# Band gaps of crystals that contain oxygen

We calculated the band gaps of 19 crystals that contain oxygen with WC, using GPAW, and collected the results in the table. The structures used here come from an earlier relaxation with PBEsol, a different method. Unlike the other columns, the mean atomic mass comes from the chemical formula, not from the calculations.

| crystal | structure | band gap (eV) | mean atomic mass (u) |
|---|---|---|---|
| SiO2 | C222_1 | 5.74 | 20 |
| ScAl3O6 | R3 | 5.12 | 22 |
| Mg4SiSnO8 | F-43m | 3.13 | 27 |
| Sr2HfPbO6 | Fm-3m | 2.65 | 66 |
| Nb2O5 | Pbam | 2.52 | 38 |
| TiO2 | P2_1/c | 2.22 | 27 |
| TiO2 | Pbca | 2.22 | 27 |
| ZrTiPb2O6 | I4mm | 2.16 | 65 |
| Ca2TiPbO6 | I4/m | 1.68 | 43 |
| Ga3InO6 | Cm | 1.64 | 42 |
| Mg2ZrTiO6 | P4/mmm | 1.18 | 28 |
| MgZnCd4O6 | Cm | 0.28 | 53 |
| NbPb2BiO6 | P4/mmm | 0.00 | 81 |
| Cd2Os2O7 | Fd-3m | 0.00 | 65 |
| TiRePb2O6 | Fm-3m | 0.00 | 74 |
| NaW2O4 | spinel | 0.00 | 65 |
| TiAlGa2O6 | R3 | 0.00 | 31 |
| WO2 | rutile | 0.00 | 72 |
| CsAuO2 | P6_3/mmc | 0.00 | 90 |

There is a clear tendency in the table. Crystals whose mean atomic mass is higher usually have a band gap that is smaller. An exception is Sr2HfPbO6: its mean atomic mass is higher than that of TiAlGa2O6 (66 u against 31 u), yet its band gap is larger (2.65 eV against 0.00 eV).

Keep in mind that WC usually gives band gaps below the measured values.